Calculated Poisson's ratio, volume per atom and shear modulus for crystals that contain thallium

The following 9 crystals that contain thallium were calculated with SevenNet-0+D3(BJ) in SevenNet 0.13.0, and the table reports their Poisson's ratio, volume per atom and shear modulus.

```
crystal        structure  Poisson's ratio  volume per atom (Å³)  shear modulus (GPa)
NbTlO4              P2/c             0.37                12.932                36.47
LuTlAsCl             R3m             0.33                27.408                13.86
SrTl2O2             R-3m             0.35                21.170                11.94
GaTlSeS             P3m1             0.35                25.271                11.85
Al3Tl3TeSe5           Cm             0.32                28.428                11.75
AlGa2Tl3TeSe5         Cm             0.34                28.373                11.01
Al2GaTl3TeSe5         Cm             0.32                28.448                 9.93
BaSrTl4O4           P2/m             0.38                22.133                 9.07
BaTl2O2             R-3m             0.40                23.092                 6.85
```

The 4 crystals that contain oxygen have a mean Poisson's ratio of 0.38, compared with 0.33 for the others. Crystals with a higher Poisson's ratio tend to have a smaller volume per atom, although the trend is not without exceptions. One departure concerns BaTl2O2 and NbTlO4. The Poisson's ratio is 0.40 for BaTl2O2 and 0.37 for NbTlO4, while the volume per atom is 23.092 Å³ and 12.932 Å³ respectively, so the volume per atom of BaTl2O2 is larger despite the higher Poisson's ratio.